Each of the 17 sheets that contain sulfur in the table was calculated with PBE+D3(BJ) in VASP, and the columns give the ionisation energy and minimum direct gap that came out.

| crystal | form | ionisation energy (eV) | minimum direct gap (eV) |
|---|---|---|---|
| TiS2 | single layer | 6.7 | 1.060 |
| SnS2 | parallel, S over a deeper S | 6.7 | 1.733 |
| HfSnS4 | single layer | 6.5 | 1.034 |
| Zr2HfSnS8 | 2 layers | 6.4 | 1.162 |
| TiSn4S10 | single layer | 6.4 | 0.997 |
| Pd3P2S8 | single layer | 6.4 | 1.826 |
| ZrS2 | turned 180°, S over a deeper S | 6.3 | 1.633 |
| Bi2S3 | parallel, S over Bi | 6.1 | 0.858 |
| InS | turned 180°, S over a hollow | 6.1 | 1.394 |
| HfSeS | parallel, S over S | 5.7 | 1.562 |
| MoS2 | parallel, S over S | 5.7 | 1.774 |
| P2S3 | single layer | 5.6 | 2.258 |
| Bi4Se5S | 2 layers | 5.6 | 0.540 |
| Hf3TiSe7S | 2 layers | 5.5 | 0.307 |
| As2S3 | 2 layers | 5.5 | 2.028 |
| WS2 | turned 180°, S over W | 5.3 | 1.886 |
| Sb4Se3S3 | 3 layers | 5.2 | 0.262 |

The minimum direct gap spans the range from 0.262 eV for Sb4Se3S3 to 2.258 eV for P2S3. For this set of crystals there is no obvious connection between the ionisation energy and the minimum direct gap.